### Density, volume per atom and phonon-limited electron mobility at 300 K of crystals that contain silicon

For 9 crystals that contain silicon, the density, volume per atom and phonon-limited electron mobility at 300 K were calculated with r2SCAN using VASP 6.6.1, and the results are given below. The mobility also draws on other calculations: HSE06 bands from VASP, and GGA electron–phonon couplings from Quantum ESPRESSO. Unlike the other columns, the mean atomic mass is determined by the composition alone and does not come from the calculations.

```
crystal                mean atomic mass (u)  density (g/cm³)  volume per atom (Å³)  electron mobility at 300 K (cm²/(V s))
TiPtSi (half-Heusler)                  90.3             8.90                16.856                                  233.37
ScAuSi (half-Heusler)                  90.0             7.67                19.493                                  178.88
HfSiC2 (P6_3mc)                        57.6             7.32                13.069                                  260.58
HfSi3C4 (Amm2)                         38.8             5.50                11.719                                  715.26
ZrSiC2 (P6_3mc)                        35.8             4.44                13.388                                  408.90
ZrSi3C4 (Amm2)                         27.9             3.92                11.840                                  540.39
TiSiC2 (P6_3mc)                        25.0             3.55                11.688                                  349.06
SiC (Pnnm)                             20.0             3.07                10.852                                 1903.53
Mg2Si (antifluorite)                   25.6             2.01                21.113                                  548.54
```

A tendency is seen for the phonon-limited electron mobility at 300 K to be lower where the density is higher. One deviation is found for HfSi3C4 and TiSiC2. The density is 5.50 g/cm³ for HfSi3C4 and 3.55 g/cm³ for TiSiC2, while the phonon-limited electron mobility at 300 K is 715.26 cm²/(V s) and 349.06 cm²/(V s), so the phonon-limited electron mobility at 300 K of HfSi3C4 is higher despite its higher density.

At the upper end of the range of phonon-limited electron mobility at 300 K lies SiC with 1903.53 cm²/(V s). At the lower end lies ScAuSi with 178.88 cm²/(V s). No monotonic trend of the phonon-limited electron mobility at 300 K is found along the series TiSiC2 349.06 cm²/(V s), ZrSiC2 408.90 cm²/(V s), HfSiC2 260.58 cm²/(V s), although only a single element is replaced by the next one down its group.